I calculated longitudinal speed of sound, Debye temperature, minimum direct gap and bulk modulus for 15 crystals of three elements with LDA, using SIESTA. The results are collected in the table below.

```
crystal          structure  longitudinal speed of sound (km/s)  elastic Debye temperature (K)  minimum direct gap (eV)  bulk modulus (GPa)
Cd3Te2Se              Imm2                               3.429                          167.9                    0.536                  50
BeCd2Se3              P3m1                               3.970                          212.4                    0.998                  64
K2BaS2               P-3m1                               4.292                          244.5                    2.922                  35
ZnCd3S4              P-43m                               4.561                          247.1                    1.370                  73
SiSn6O8              F-43m                               3.772                          250.5                    1.435                  50
BaNa2S2              P-3m1                               4.791                          303.3                    3.046                  42
YNiBi         half-Heusler                               4.419                          304.6                    1.009                 101
CdSnO3                 R32                               5.689                          380.5                    0.539                 169
AlGaS3                 R-3                               6.546                          433.4                    1.803                 103
MgAgF3    cubic perovskite                               5.723                          445.3                    2.548                 116
ZrPbN2                R-3m                               5.772                          457.7                    1.181                 172
Ga2CS                 P3m1                               6.047                          463.2                    1.472                  99
GeSnO4                Cmmm                               6.881                          508.2                    0.651                 212
ScNbO4                Cmmm                               8.415                          647.7                    2.102                 220
MgSiN2               I-42d                               9.793                          830.9                    3.598                 179
```

I find the highest bulk modulus for ScNbO4 (220 GPa) and the lowest for K2BaS2 (35 GPa). On the whole, a higher bulk modulus goes with a higher Debye temperature in this table. An exception is CdSnO3: its bulk modulus (169 GPa) is higher than that of Ga2CS (99 GPa), yet its Debye temperature (380.5 K) is lower than that of Ga2CS (463.2 K). The mean bulk modulus is 163 GPa for the 4 crystals that contain oxygen and 94 GPa for those that do not.